For 13 crystals that contain selenium, the table gives the mean nearest-neighbour distance and minimum direct gap. These are calculated values, obtained with revPBE+D3(BJ) in GPAW. No calculation is behind the mean atomic mass. It is fixed by the composition given in the formula.

| crystal | mean nearest-neighbour distance (Å) | minimum direct gap (eV) | mean atomic mass (u) |
|---|---|---|---|
| Ga2TeSe (P-6m2) | 2.510 | 0.2 | 86.5 |
| Ga2TeSe (R3m) | 2.510 | 0.3 | 86.5 |
| GaInSe2 (R3m) | 2.564 | 0.4 | 85.6 |
| In2SeS (P-6m2) | 2.591 | 0.5 | 85.2 |
| SnSe2 (CdI2 type) | 2.720 | 0.8 | 92.2 |
| Ga2SeS (P-6m2) | 2.412 | 1.0 | 62.6 |
| Cd4SeS3 (P-43m) | 2.539 | 1.1 | 78.1 |
| Ga4SeS3 (P3m1) | 2.384 | 1.4 | 56.8 |
| ZnSe (zinc blende) | 2.437 | 1.5 | 72.2 |
| MgCdSe2 (I-42d) | 2.564 | 1.8 | 73.7 |
| Zn4SeS3 (P-43m) | 2.338 | 2.0 | 54.6 |
| Al4Se3S (P3m1) | 2.413 | 2.3 | 47.1 |
| Be4SeS3 (P-43m) | 2.098 | 2.6 | 26.4 |

As a rough rule in this set, the higher the mean atomic mass, the smaller the minimum direct gap, with some pairs breaking the pattern. The trend does not hold for SnSe2 compared with GaInSe2. Although SnSe2 has the higher mean atomic mass, 92.2 u against 85.6 u, its minimum direct gap of 0.8 eV is larger than the 0.4 eV of GaInSe2.

MgCdSe2 is another exception. Its mean atomic mass is higher than that of Ga2SeS (73.7 u against 62.6 u), yet its minimum direct gap, at 1.8 eV, is larger than the 1.0 eV of Ga2SeS. At 2.6 eV, Be4SeS3 tops the table in minimum direct gap, while Ga2TeSe (P-6m2) sits at the bottom with 0.2 eV.